### Calculated bulk modulus, transverse speed of sound and formation energy across crystals of space group Cmm2

We compute the bulk modulus, transverse speed of sound and formation energy of 9 crystals of space group Cmm2 with PET-OMat-S, using UPET, and collect the results in the table. Whether all of these crystals can be made lies beyond what such calculations show, and some are known only on paper.

\begin{tabular}{lrrr}
\hline
crystal & bulk modulus (GPa) & transverse speed of sound (km/s) & formation energy (eV/atom) \\
\hline
Ta2W3Mo & 247 & 2.4 & -0.04 \\
NbMo & 208 & 2.5 & -0.05 \\
TaWMo2Si8 & 199 & 4.4 & -0.42 \\
TaNbAgMo3 & 188 & 1.8 & 0.12 \\
WMoSi2Ge2 & 183 & 3.9 & -0.18 \\
KEuCu5Pd5 & 92 & 2.3 & -0.21 \\
Al2Ga2Sb3P & 52 & 2.6 & -0.19 \\
Mg3Zn2Hg3Se8 & 46 & 1.8 & -0.71 \\
Rb4MoSe2S2 & 11 & 1.3 & -0.85 \\
\hline
\end{tabular}

Where the formation energy is higher, the bulk modulus is usually higher too. TaNbAgMo3 and NbMo run against this tendency: TaNbAgMo3 has the higher formation energy of the two (0.12 eV/atom against -0.05 eV/atom), yet its bulk modulus, 188 GPa, is lower than that of NbMo, 208 GPa. The table places TaNbAgMo3 at the top in formation energy, with 0.12 eV/atom, and Rb4MoSe2S2 at the bottom, with -0.85 eV/atom.